For this report I calculated the densities of states near the Fermi level of 8 crystals of space group Amm2 with PBE+rVV10L, using VASP 6.6.1, and the results are collected in the table. The crystal structures used here had already been relaxed with PBEsol. Unlike the other columns, the mean atomic mass comes from the formula and not from the calculations.

| crystal | mean atomic mass (u) | DOS within 0.2 eV of the Fermi level (states/eV per atom) |
|---|---|---|
| CuAgO4 | 39.2 | 0.722 |
| CoAgO4 | 38.5 | 0.663 |
| NiAgO4 | 38.4 | 0.503 |
| TaWO5 | 63.5 | 0.454 |
| VWO5 | 45.0 | 0.349 |
| WMoO5 | 51.4 | 0.323 |
| RuWO5 | 52.1 | 0.247 |
| IrWO5 | 65.2 | 0.244 |

The mean atomic mass and the density of states near the Fermi level mostly move in opposite directions: when the mean atomic mass is higher, the density of states near the Fermi level is usually lower. For CuAgO4 and NiAgO4, the relation is reversed. The mean atomic mass of CuAgO4 is higher (39.2 u against 38.4 u), but its density of states near the Fermi level is higher (0.722 states/eV per atom against 0.503 states/eV per atom).

The density of states near the Fermi level ranges from 0.244 states/eV per atom for IrWO5 to 0.722 states/eV per atom for CuAgO4. The 5 crystals that contain tungsten have a mean density of states near the Fermi level of 0.323 states/eV per atom, while the others have a mean of 0.629 states/eV per atom.